The table below lists maximum zone-centre phonon frequency without LO shift, minimum optical phonon frequency, density and mean nearest-neighbour distance for 15 crystals that contain oxygen. All values are calculated, using WC in SIESTA.

\begin{tabular}{lrrrrr}
\hline
crystal & structure & max. phonon at Γ, no LO shift (cm⁻¹) & min. optical phonon at Γ (cm⁻¹) & density (g/cm³) & mean nearest-neighbour distance (Å) \\
\hline
PtSO & P4/nmm & 423.75 & -345.22 & 10.721 & 2.28 \\
SiPb2O4 & I4/mmm & 639.54 & 62.99 & 9.354 & 2.05 \\
ZrTiPb2O6 & P4/mmm & 749.24 & -203.55 & 8.131 & 2.14 \\
TaAlO4 & Cmmm & 845.23 & 102.52 & 7.268 & 1.94 \\
Sr2NbPbO6 & P4/mmm & 740.95 & -201.39 & 6.383 & 2.21 \\
ZnCdO2 & P-4m2 & 509.92 & 85.75 & 6.242 & 2.04 \\
ZrGeO4 & P-4m2 & 703.55 & -49.16 & 5.919 & 1.97 \\
GaCuSeO & R3m & 366.74 & -54.98 & 5.788 & 2.13 \\
SnSiO4 & Cmmm & 820.34 & 99.98 & 5.747 & 1.85 \\
SrTiO3 & cubic perovskite & 543.29 & 34.19 & 5.140 & 2.11 \\
Ba2CaB2O6 & R-3m & 1216.44 & 46.72 & 4.829 & 1.73 \\
Ca2ZrTiO6 & I4/m & 825.46 & -134.41 & 4.337 & 2.06 \\
SiO2 & rutile & 930.29 & 199.34 & 4.201 & 1.77 \\
ScAlO3 & R-3 & 692.19 & 235.37 & 3.963 & 1.93 \\
AlHO2 & Pmn2\_1 & 1692.11 & 177.06 & 3.568 & 1.37 \\
\hline
\end{tabular}

If you sort by mean nearest-neighbour distance, the maximum zone-centre phonon frequency without LO shift mostly drops as you go. A larger mean nearest-neighbour distance tends to mean a lower maximum zone-centre phonon frequency without LO shift. It doesn't hold for every pair. ZrTiPb2O6 has a mean nearest-neighbour distance of 2.14 Å and ZnCdO2 one of 2.04 Å. Still, the maximum zone-centre phonon frequency without LO shift of ZrTiPb2O6 (749.24 cm⁻¹) is higher than that of ZnCdO2 (509.92 cm⁻¹). Ca2ZrTiO6 and ScAlO3 are another exception. Ca2ZrTiO6 has the larger mean nearest-neighbour distance, 2.06 Å against 1.93 Å. Still, its maximum zone-centre phonon frequency without LO shift is higher, 825.46 cm⁻¹ against 692.19 cm⁻¹. Of these crystals, 3 contain aluminium. Their mean maximum zone-centre phonon frequency without LO shift is 1076.51 cm⁻¹, against 705.79 cm⁻¹ for the rest. The maximum zone-centre phonon frequency without LO shift ranges from 366.74 cm⁻¹ for GaCuSeO to 1692.11 cm⁻¹ for AlHO2. In the phonon table, a negative frequency stands for an imaginary one. It means the structure is not stable in this form.